### Crystals of space group P-4m2: volume per atom, maximum zone-centre phonon frequency without LO shift and density

The volume per atom, maximum zone-centre phonon frequency without LO shift and density of 10 crystals of space group P-4m2 were calculated with GFN1-xTB in tblite, and the results are collected in the following table. The mean atomic mass is not a result of the calculations but follows directly from the chemical formula.

```
crystal	volume per atom (Å³)	max. phonon at Γ, no LO shift (cm⁻¹)	mean atomic mass (u)	density (g/cm³)
In6SbAs2P3	28.17	337.55	88	5.17
SiGe2Sn	25.24	334.50	73	4.80
AlGa7As8	23.80	334.52	70	4.86
Al2Ga2SbAs3	23.87	362.17	67	4.70
Be4Te3Se	20.39	665.07	62	5.07
Ga2AsP	23.18	297.13	61	4.39
Si3Ge	22.55	435.70	39	2.89
Al3AsP2	21.45	424.58	36	2.81
Al4AsP3	21.45	420.51	34	2.67
VSi5C6	11.18	788.17	22	3.26
```

- Among these crystals, In6SbAs2P3 has the largest volume per atom (28.17 Å³) and VSi5C6 the smallest volume per atom (11.18 Å³).
- Mean atomic mass and volume per atom are positively correlated in this set: crystals whose mean atomic mass is higher mostly have a larger volume per atom.
- The trend does not hold for Be4Te3Se and Si3Ge. Although the mean atomic mass of Be4Te3Se, 62 u, is higher than that of Si3Ge, 39 u, the volume per atom of Be4Te3Se (20.39 Å³) is smaller than that of Si3Ge (22.55 Å³).
- Separating the 6 crystals that contain arsenic from the others gives mean volumes per atom of 23.65 Å³ and 19.84 Å³, respectively.